### Calculated density, lattice parameter a, Poisson's ratio and birefringence of crystals of space group I4_1md

Each of the 6 crystals of space group I4_1md in the table was calculated with PBEsol in VASP, and the columns give the resulting density, lattice parameter a, Poisson's ratio and birefringence.

| crystal | density (g/cm³) | a (Å) | Poisson's ratio | birefringence, extraordinary less ordinary index |
|---|---|---|---|---|
| SiCO4 | 3.0 | 5.5023 | 0.30 | −0.0788 |
| MgZnF4 | 4.1 | 6.6100 | 0.33 | 0.0202 |
| Ga2TeS2 | 4.4 | 7.0574 | 0.21 | −0.0881 |
| SiGeO4 | 5.3 | 6.0960 | 0.24 | 0.0690 |
| SnSiO4 | 5.8 | 6.3815 | 0.31 | 0.0805 |
| HfTiO4 | 7.1 | 6.6576 | 0.30 | 0.1702 |

Most crystals with a higher density also show a higher birefringence, although the pattern is not strict. Compare Ga2TeS2 and SiCO4: the density is 4.4 g/cm³ for Ga2TeS2 and 3.0 g/cm³ for SiCO4, yet the birefringence of Ga2TeS2, -0.0881, is lower than that of SiCO4, -0.0788. Of all entries, HfTiO4 has the highest birefringence, 0.1702, and Ga2TeS2 the lowest, -0.0881.